# Calculated defect formation energy, maximum shift of a host atom and outward shift of the neighbours for point defects in crystals that contain copper

For 17 point defects in crystals that contain copper, I calculated defect formation energy, maximum shift of a host atom and outward shift of the neighbours with PBE in VASP, and the table collects them.

| crystal | crystal structure | defect | defect formation energy (eV) | max. shift of a host atom (Å) | mean outward shift of neighbours (Å) |
|---|---|---|---|---|---|
| GaCu3 | P6_3/mmc | Cu-on-Ga antisite, cell of 24 atoms | 0.6 | 0.0 | −0.02 |
| Zr4CuHg | P4/mmm | Zr-on-Hg antisite, cell of 24 atoms | 0.7 | 0.0 | 0.00 |
| Cu2O | Cmme | Cu vacancy (site 2 of 2), +2.4% biaxial strain in the (110) plane, cell of 23 atoms | −0.1 | 0.1 | −0.02 |
| CuAu | P4/mmm | Au-on-Cu antisite, cell of 32 atoms | 0.2 | 0.1 | 0.05 |
| LuAl8Cu4 | I4/mmm | Al vacancy (14-fold site), cell of 25 atoms | 0.8 | 0.1 | −0.03 |
| Al4CuIrRu2 | Pmmm | Al-on-Ir antisite, cell of 32 atoms | 2.0 | 0.1 | 0.09 |
| AlCuPt2 | P4/mmm | Al-on-Cu antisite, cell of 32 atoms | −1.4 | 0.1 | 0.01 |
| TiAlCu | P3m1 | Cu-on-Ti antisite, cell of 27 atoms | 0.1 | 0.1 | −0.01 |
| Al6Cu | C2/m | Al vacancy (next to 11 Al and 1 Cu), cell of 27 atoms | 0.6 | 0.1 | −0.05 |
| Cu4O3 | I4_1/amd | Cu vacancy (2-fold site), cell of 27 atoms | 0.6 | 0.1 | 0.15 |
| GaCuS2 | P3m1 | Cu vacancy, −4.5% biaxial strain in the (0001) plane, cell of 35 atoms | −0.2 | 0.2 | −0.13 |
| LiCuO | C2/m | Cu-on-Li antisite (5-fold site), cell of 24 atoms | 1.9 | 0.2 | 0.04 |
| GaInCu2S4 | I-4 | In-on-Cu antisite (site 1 of 2), cell of 32 atoms | 2.1 | 0.3 | 0.27 |
| CsCu2I3 | Cmcm | I vacancy (4-fold site), cell of 23 atoms | 2.2 | 0.5 | −0.17 |
| InCu2Ag3 | P-6m2 | In vacancy, cell of 23 atoms | −0.5 | 0.8 | −0.10 |
| CuSnPF | P4/mmm | Sn-on-Cu antisite, cell of 32 atoms | 0.5 | 0.9 | 0.31 |
| Al4InCuS8 | R3m | Cu-on-S antisite (next to 2 Al, 1 Cu and 1 In), cell of 28 atoms | 3.2 | 1.1 | −0.06 |

Comparing defect formation energy with maximum shift of a host atom across the table, I don't see a clear pattern. The 3 crystals that contain sulfur have a mean defect formation energy of 1.7 eV, the others one of 0.6 eV.